## Results for crystals of two elements, mean nearest-neighbour distance, bulk modulus, maximum zone-centre phonon frequency without LO shift and formation energy

The table lists mean nearest-neighbour distance, bulk modulus, maximum zone-centre phonon frequency without LO shift and formation energy for 8 crystals of two elements, all calculated with PET-MAD-S 1.6 in UPET.

```
crystal          mean nearest-neighbour distance (Å)  bulk modulus (GPa)  max. phonon at Γ, no LO shift (cm⁻¹)  formation energy (eV/atom)
Ta2S5 (Pbam)                                  2.2872                  19                                498.55                      -0.820
Ga3Te4 (Fd-3m)                                2.7359                  46                                177.11                      -0.241
Si7Pb9 (Cm)                                   2.6474                  46                                399.92                       0.395
CaAl2 (P6/mmm)                                2.8572                  47                                347.58                      -0.278
Ge7Pb (P3m1)                                  2.4998                  54                                275.21                       0.113
VAl5 (R-3c)                                   2.6962                 106                                403.99                      -0.163
TaNb3 (Fm-3m)                                 2.8714                 112                                185.49                      -0.003
ScN (rock salt)                               2.2392                 203                                364.22                      -2.234
```

Across these crystals, maximum zone-centre phonon frequency without LO shift and bulk modulus do not follow each other in any evident way. ScN has the highest bulk modulus of the set, 203 GPa, while the lowest bulk modulus is that of Ta2S5, 19 GPa.